The maximum zone-centre phonon frequency without LO shift and formation energy of crystals of space group Pm-3m

The table below lists the maximum zone-centre phonon frequency without LO shift and formation energy of 12 crystals of space group Pm-3m, calculated with PET-OMat-S in UPET.

```
crystal,"max. phonon at Γ, no LO shift (cm⁻¹)",formation energy (eV/atom)
Mg4TeSe3,262,-1.09
Ti3CdN,600,-0.84
Mg3ZnTe4,175,-0.64
TiTa3B4,620,-0.63
Mn4N,613,-0.23
AlFe3C,681,-0.20
Mg3InC,486,0.12
TlSn3N,64,0.42
AlFe3Si,623,0.47
ZnBi3N,71,0.58
AlFe3Ge,476,0.78
YP6,543,0.84
```

For these crystals, knowing the formation energy tells us little about the maximum zone-centre phonon frequency without LO shift, since the two are not clearly related here. Along AlFe3C 681 cm⁻¹, AlFe3Si 623 cm⁻¹, AlFe3Ge 476 cm⁻¹, where only one element changes and it descends its group, the maximum zone-centre phonon frequency without LO shift decreases at every step.